### Computed density of states near the Fermi level, energy above the bulk and net spin moment per atom of sheets that contain tellurium

Each of the 6 sheets that contain tellurium in the table has been treated with PBE+D3(BJ) in GPAW, and the density of states near the Fermi level, energy above the bulk and net spin moment per atom given there are the results of these calculations.

| crystal | form | DOS within 0.2 eV of the Fermi level (states/eV per atom) | energy above the bulk (J/m²) | net moment per atom (μB) |
|---|---|---|---|---|
| VFeTe2S2 | 2 layers | 0.42 | 0.7 | 0.163 |
| VMn2SbTe5 | single layer | 0.65 | 0.7 | 1.263 |
| MnFeTeSe | 2 layers | 0.53 | 0.6 | 0.928 |
| VTe2 | single layer | 0.63 | 0.6 | 0.234 |
| ZrVTe2Se2 | 2 layers | 0.51 | 0.6 | 0.224 |
| Mn4TeSe3 | single layer | 0.52 | 0.5 | 0.699 |

The highest density of states near the Fermi level in the table, 0.65 states/eV per atom, belongs to VMn2SbTe5, whereas VFeTe2S2 has the lowest, 0.42 states/eV per atom. Where the net spin moment per atom is larger, the density of states near the Fermi level is usually higher too. Counter to this trend, the net spin moment per atom of MnFeTeSe (0.928 μB) is larger than that of VTe2 (0.234 μB), and yet the density of states near the Fermi level of MnFeTeSe (0.53 states/eV per atom) is lower than that of VTe2 (0.63 states/eV per atom).